11 crystals of space group P-1. Columns: volume per atom and density. Values calculated with PBEsol, run in the unnamed code. Mean atomic mass: taken from the formula, not computed.

```
crystal	mean atomic mass (u)	volume per atom (Å³)	density (g/cm³)
C	12	9.4	2.12
ScAl3N4	23	10.6	3.56
Ru	101	13.2	12.76
Al2Ru	52	13.7	6.26
Al	27	16.6	2.70
In2Se3	93	25.9	5.98
Sn	119	26.3	7.51
Tl	204	28.8	11.80
Sb	122	30.0	6.74
Se	79	30.4	4.32
Rb	85	93.9	1.51
```

Where the density is higher, the mean atomic mass is mostly higher too. Counterexample: density of ScAl3N4 is higher than that of Rb (3.56 g/cm³, 1.51 g/cm³), yet the mean atomic mass of ScAl3N4 is lower (23 u, 85 u).

For Rb the mean atomic mass is higher than for ScAl3N4, yet Rb has the lower density. Its atoms occupy 93.9 Å³ each, those of ScAl3N4 10.6 Å³. Another exception: the density of Ru is higher than that of Sb (12.76 g/cm³ vs. 6.74 g/cm³), yet the mean atomic mass of Ru is lower (101 u vs. 122 u). Although the atoms of Sb are heavier than those of Ru, Sb is less dense, because each atom takes up more room (30.0 Å³ against 13.2 Å³).